For 10 crystals that contain selenium, the table lists mean nearest-neighbour distance and density as calculated at the LDA level in SIESTA 5.4.2. The mean atomic mass is not a calculated result but follows directly from the formula. I expect the volumes from LDA to be slightly too small and the densities therefore slightly too high.

| crystal | structure | mean atomic mass (u) | mean nearest-neighbour distance (Å) | density (g/cm³) |
|---|---|---|---|---|
| Sn3Pb4Se7 | R-3m | 124.1 | 3.00 | 7.537 |
| SnPbSe2 | R-3m | 121.0 | 2.99 | 7.380 |
| Ba3CaRu2Se9 | P-3m1 | 91.0 | 2.67 | 5.858 |
| Cd2TeSe | Pmn2_1 | 107.8 | 2.66 | 5.876 |
| SnSeS | P2/m | 76.6 | 2.64 | 5.447 |
| AlTlTeSe | R3m | 109.5 | 2.63 | 6.236 |
| NaGaSe2 | I-42d | 62.7 | 2.51 | 4.130 |
| Mo4Se7S | R3m | 80.7 | 2.48 | 6.959 |
| AlSe | R3m | 53.0 | 2.45 | 3.611 |
| MgZnSeS | P3m1 | 50.2 | 2.41 | 3.746 |

The mean nearest-neighbour distance ranges from 2.41 Å for MgZnSeS to 3.00 Å for Sn3Pb4Se7. On the whole, the mean nearest-neighbour distance rises with the mean atomic mass, though not for every pair. AlTlTeSe and Ba3CaRu2Se9 go against this: AlTlTeSe has the higher mean atomic mass of the two (109.5 u against 91.0 u), yet its mean nearest-neighbour distance is smaller (2.63 Å against 2.67 Å).